Crystals of space group Pm, with calculated minimum direct gaps

Calculated data: minimum direct gaps of 8 crystals of space group Pm. Method: PBEsol+D3(BJ). Program: GPAW 26.7.0. Structures were relaxed with PBE before these calculations. The mean atomic mass is given for reference. It follows directly from the formula.

| crystal | mean atomic mass (u) | minimum direct gap (eV) |
|---|---|---|
| Zn8Te3Se3S2 | 75.4 | 0.4 |
| Zn4TeSe2S | 72.4 | 0.5 |
| GaIn3P4 | 67.3 | 0.5 |
| GaAl3As4 | 56.3 | 1.0 |
| MgZn2CdS4 | 49.5 | 1.8 |
| CaZnCd2O4 | 49.3 | 0.6 |
| MgZn7O8 | 38.1 | 0.9 |
| Al7InN8 | 26.0 | 2.5 |

For minimum direct gap, the top value is 2.5 eV, for Al7InN8. The bottom value is 0.4 eV, for Zn8Te3Se3S2. Mean atomic mass and minimum direct gap tend to move in opposite directions. Where the mean atomic mass is higher, the minimum direct gap is mostly smaller. Compare GaAl3As4 with CaZnCd2O4. GaAl3As4 has the higher mean atomic mass (56.3 u against 49.3 u), but its minimum direct gap is larger (1.0 eV against 0.6 eV). The mean atomic mass is almost equal for MgZn2CdS4 (49.5 u) and CaZnCd2O4 (49.3 u). The minimum direct gap is not: 1.8 eV against 0.6 eV.